For 8 crystals of space group Pmma that contain tungsten, the table gives the lattice parameter c and lattice parameter b as calculated with SevenNet-l3i5 in SevenNet 0.13.0.

```
crystal   c (Å)   b (Å)
WMoN2    4.9405  2.8533
IrW      4.8634  2.7861
VWO5     6.0957  3.7715
CuW      4.7733  2.6819
LiW      5.2588  2.5881
AgW      5.1672  2.7469
PtW      4.9736  2.7608
WGe      4.4236  3.1291
```

No crystal in the table exceeds the lattice parameter b of VWO5 (3.7715 Å), and none falls below that of LiW (2.5881 Å). No evident pattern links the lattice parameter c to the lattice parameter b among these crystals.